# Table of formation energy and mean nearest-neighbour distance for crystals of space group I4/mmm

The table lists formation energy and mean nearest-neighbour distance for 11 crystals of space group I4/mmm, all calculated with PET-MAD-S 1.6 in UPET 0.3.1.

```json
[
  {"crystal": "Cu3Si", "formation energy (eV/atom)": -0.0426, "mean nearest-neighbour distance (Å)": 2.538},
  {"crystal": "Al3W2", "formation energy (eV/atom)": 0.0578, "mean nearest-neighbour distance (Å)": 2.671},
  {"crystal": "HfTiV2Zn12", "formation energy (eV/atom)": -0.1656, "mean nearest-neighbour distance (Å)": 2.683},
  {"crystal": "Cs2SnPbBr2Cl4", "formation energy (eV/atom)": -1.6556, "mean nearest-neighbour distance (Å)": 3.055},
  {"crystal": "AgAu2Sb2", "formation energy (eV/atom)": 0.2441, "mean nearest-neighbour distance (Å)": 2.906},
  {"crystal": "Ta2Mo5", "formation energy (eV/atom)": -0.1328, "mean nearest-neighbour distance (Å)": 2.742},
  {"crystal": "YSc2InAs4", "formation energy (eV/atom)": -1.1939, "mean nearest-neighbour distance (Å)": 2.819},
  {"crystal": "Hf6Ta", "formation energy (eV/atom)": 0.1062, "mean nearest-neighbour distance (Å)": 3.063},
  {"crystal": "CaSi2", "formation energy (eV/atom)": -0.1293, "mean nearest-neighbour distance (Å)": 2.694},
  {"crystal": "Zr2TaC2N", "formation energy (eV/atom)": -1.1455, "mean nearest-neighbour distance (Å)": 2.243},
  {"crystal": "Li2CN2", "formation energy (eV/atom)": -0.8183, "mean nearest-neighbour distance (Å)": 1.561}
]
```

Plotted against each other, mean nearest-neighbour distance and formation energy scatter without a clear trend in this set.